**Maximum atomic spin moment and band gap on the k-point mesh of crystals of three elements: calculated values**

We calculated the maximum atomic spin moment and band gap on the k-point mesh of 10 crystals of three elements using r2SCAN as implemented in VASP. The table below collects the values. The calculations started from structures that had already been relaxed with PBE+U. Gaps under 0.1 eV are given as zero.

```
crystal,max. spin moment of an atom (μB),gap on the k-point mesh (eV)
Fe4SiO7 (P3),4.0,0.00
Fe6SiO8 (P6_3mc),3.6,0.00
MnPd3O4 (Pm-3n),4.6,0.00
TiFe2O4 (I4_1/amd),3.6,0.35
NaVF4 (P2_1/c),1.9,0.67
VHgF5 (C2/c),1.8,0.72
Ba2Fe3O5 (P2/m),3.6,0.82
K2Ni2O3 (P4_32_12),1.6,0.88
LiCo2F7 (C2/c),3.2,1.05
LiMnF5 (C2/c),2.8,1.42
```

The mean band gap on the k-point mesh was 0.34 eV for the 6 crystals that contain oxygen and 0.96 eV for the remainder. Broadly, the crystals with the larger maximum atomic spin moments were those with the smaller band gaps on the k-point mesh. Not every pair followed this tendency. LiCo2F7 had the larger maximum atomic spin moment (3.2 μB against 1.8 μB for VHgF5), yet its band gap on the k-point mesh was larger: 1.05 eV against 0.72 eV. The comparison of Ba2Fe3O5 with NaVF4 turned up a further case. The maximum atomic spin moment of Ba2Fe3O5 was larger (3.6 μB versus 1.9 μB), and yet the band gap on the k-point mesh of Ba2Fe3O5 was larger (0.82 eV versus 0.67 eV).